Calculated density of states near the Fermi level, degree of spin polarisation near the Fermi level and maximum atomic spin moment of crystals of two elements

The table lists the density of states near the Fermi level, degree of spin polarisation near the Fermi level and maximum atomic spin moment of 11 crystals of two elements, calculated with revPBE in SIESTA 5.4.2. These calculations use structures that had already been relaxed with PBE. The mean atomic mass is not a result of the calculations. It follows directly from the chemical formula.

| crystal | structure | DOS within 0.2 eV of the Fermi level (states/eV per atom) | degree of spin polarisation (%) | mean atomic mass (u) | max. spin moment of an atom (μB) |
|---|---|---|---|---|---|
| FeCo3 | Cu3Au type | 1.008 | 69 | 58 | 2.60 |
| Fe4Pt | I4/mmm | 0.854 | 68 | 84 | 2.88 |
| CoRh | WC type | 1.060 | 29 | 81 | 1.93 |
| FeNi3 | Cu3Au type | 0.714 | 59 | 58 | 2.87 |
| FeNi9 | P-6m2 | 1.710 | 80 | 58 | 2.53 |
| ZnCo | P6/mmm | 0.666 | 43 | 62 | 1.39 |
| Ni3Pd | P4/mmm | 1.739 | 79 | 71 | 0.76 |
| Ni3Pd | C2/m | 1.670 | 80 | 71 | 0.75 |
| Ni5Pd | P-6m2 | 2.068 | 82 | 67 | 0.73 |
| FeCo | Cmme | 0.982 | 68 | 57 | 2.58 |
| FeCo | CsCl type | 0.611 | 50 | 57 | 2.80 |

There is a general trend in the table. When the degree of spin polarisation near the Fermi level is higher, the density of states near the Fermi level is in most cases higher as well. Not every pair follows the tendency. Fe4Pt has the higher degree of spin polarisation near the Fermi level (68 %, compared with 29 % for CoRh), yet its density of states near the Fermi level is lower (0.854 states/eV per atom, compared with 1.060 states/eV per atom). The highest density of states near the Fermi level belongs to Ni5Pd, at 2.068 states/eV per atom. The lowest density of states near the Fermi level belongs to FeCo (CsCl type), at 0.611 states/eV per atom. The 3 crystals that contain palladium have a mean density of states near the Fermi level of 1.826 states/eV per atom. For the others, the mean is 0.951 states/eV per atom.